## Ionisation energy, band gap and electron affinity of films that contain nitrogen

The table lists the ionisation energy, band gap and electron affinity of 15 films that contain nitrogen, calculated with PBEsol in GPAW. The crystal structures come from an earlier relaxation with r2SCAN.

```
crystal        crystal structure    film  ionisation energy (eV)  band gap (eV)  electron affinity (eV)
TaNO(001)                   C2/m  19.2 Å                   6.191            1.6                    4.57
NaTaN2(11-20)               R-3m   6.2 Å                   3.939            1.5                    2.46
AlN(110)             zinc blende   6.2 Å                   5.748            2.5                    3.22
B3P2N(100)                  Imm2   6.0 Å                   5.437            0.9                    4.55
CsCSN(100)                  Pnma  15.9 Å                   5.526            4.2                    1.32
NaNO2(100)                  Imm2   5.3 Å                   5.225            2.2                    2.99
In2AsN(100)               Pmn2_1   5.8 Å                   5.090            0.6                    4.48
B4PN3(010)                    Cm   6.8 Å                   5.563            1.1                    4.43
BN(10-10)               wurtzite   8.8 Å                   6.244            3.7                    2.55
LiSi2N3(110)              Cmc2_1  13.8 Å                   5.355            3.7                    1.70
Si2N2O(010)               Cmc2_1   5.5 Å                   6.128            2.9                    3.21
Si2GeN4(010)              P2_1/m   4.4 Å                   5.795            0.7                    5.13
Al3SbPN(010)                  Cm   7.3 Å                   4.914            1.1                    3.84
Ga2AsN(11-20)               P3m1   7.1 Å                   4.980            0.7                    4.32
CaCN2(11-20)                R-3m   7.4 Å                   4.594            3.0                    1.59
```

As a rule, where the band gap is larger, the electron affinity is smaller. Exceptions exist. For TaNO(001), the band gap is 1.6 eV and the electron affinity 4.57 eV, for Ga2AsN(11-20) they are 0.7 eV and 4.32 eV, so the band gap of TaNO(001) is larger while its electron affinity is larger.